## Defect formation energy, maximum shift of a host atom and outward shift of the neighbours for a set of point defects in crystals that contain aluminium

The table below lists the defect formation energy, maximum shift of a host atom and outward shift of the neighbours of 18 point defects in crystals that contain aluminium, all calculated with PET-OMat-S in UPET.

| crystal | crystal structure | defect | defect formation energy (eV) | max. shift of a host atom (Å) | mean outward shift of neighbours (Å) |
|---|---|---|---|---|---|
| AlGaAsN | P3m1 | Ga-on-Al antisite (site 1 of 3), cell of 36 atoms | 0.84 | 0.67 | 0.7 |
| AlBN2 | P3m1 | B vacancy (site 2 of 2), −2% biaxial strain in the (0001) plane, cell of 31 atoms | 6.76 | 0.30 | 0.2 |
| GaAlP2 | P3m1 | Al-on-P antisite (site 4 of 6), cell of 36 atoms | 3.71 | 0.18 | 0.2 |
| AlGa2InAs4 | Pm | In-on-Ga antisite (site 1 of 2), cell of 32 atoms | 0.26 | 0.14 | 0.1 |
| Al2Se3 | Cc | Se vacancy (site 3 of 3), cell of 29 atoms | 2.30 | 1.22 | 0.1 |
| Al3GaP4 | P-43m | P-on-Ga antisite, cell of 32 atoms | 2.44 | 0.01 | 0.0 |
| TiAl3Ni2 | P-3m1 | Ni vacancy, cell of 23 atoms | 1.36 | 0.05 | 0.0 |
| InAlSb2 | P3m1 | In-on-Sb antisite (next to 3 Al and 1 In), cell of 36 atoms | 1.58 | 0.11 | 0.0 |
| ScAl2P3 | P-6m2 | Al vacancy, cell of 23 atoms | 2.86 | 0.24 | 0.0 |
| Al2Cu | Pmmm | Cu-on-Al antisite (next to 8 Al and 4 Cu), cell of 36 atoms | -0.10 | 0.14 | 0.0 |
| Al2GaSb3 | P3m1 | Sb vacancy (next to 3 Al and 1 Ga), cell of 23 atoms | 3.01 | 0.82 | -0.1 |
| Al4GaP5 | I-4 | Al vacancy, cell of 29 atoms | 5.16 | 0.08 | -0.1 |
| Sc2AlGaN4 | P4/mmm | Al-on-Sc antisite, cell of 32 atoms | 1.25 | 0.15 | -0.1 |
| Al4Cu9 | P-43m | Al vacancy (11-fold site), cell of 51 atoms | 1.78 | 0.27 | -0.1 |
| AlSnHN2 | P-6m2 | Al-on-Sn antisite, cell of 30 atoms | -0.97 | 0.11 | -0.1 |
| AlSb | Cmc2_1 | Sb vacancy, +1.2% biaxial strain in the (11-20) plane, cell of 31 atoms | 3.05 | 0.60 | -0.2 |
| Ga3AlAs4 | Cm | As vacancy (site 4 of 4), +1% biaxial strain in the (001) plane, cell of 31 atoms | 3.05 | 0.44 | -0.2 |
| AlGaPN | Pmm2 | P vacancy, cell of 31 atoms | 1.27 | 0.42 | -0.2 |

I could not find a clear connection between the defect formation energy and the maximum shift of a host atom in these results. The defect formation energy ranges from -0.97 eV for the Al-on-Sn antisite in AlSnHN2 up to 6.76 eV for the B vacancy in AlBN2.